Calculated elastic constant C11 and Debye temperature of crystals of space group R-3m that contain carbon

For 16 crystals of space group R-3m that contain carbon we collect here the elastic constant C11 and Debye temperature, obtained from calculations with SevenNet-l3i5 in SevenNet 0.13.0.

```
crystal	C11 (GPa)	elastic Debye temperature (K)
In2CO	185.12	293.84
Hf8C5	293.35	351.79
Hf5Al2C3	254.33	353.42
Ta5Al2C3	290.10	353.57
Zr5Al2C3	237.32	475.49
Nb5Al2C3	290.14	479.46
Zr2CO	334.88	484.83
Hf2Ti6C5	287.86	489.88
Zr3Hf2CN4	419.12	532.05
Zr2Hf2C3N	419.14	537.75
Hf4VC5	461.21	549.21
Nb5C2N3	408.85	554.48
CrMoC2	462.86	562.15
Nb2BC	474.45	675.85
Zr2V2C3N	482.01	694.55
TiCrC2	407.53	748.21
```

The Debye temperature is highest for TiCrC2 (748.21 K) and lowest for In2CO (293.84 K). Crystals with a higher Debye temperature mostly show a higher elastic constant C11 too, even if a few do not follow this pattern. A counterexample is provided by TiCrC2 and Hf4VC5. With a Debye temperature of 748.21 K, TiCrC2 lies above Hf4VC5 at 549.21 K, but its elastic constant C11, at 407.53 GPa, is lower than the 461.21 GPa found for Hf4VC5.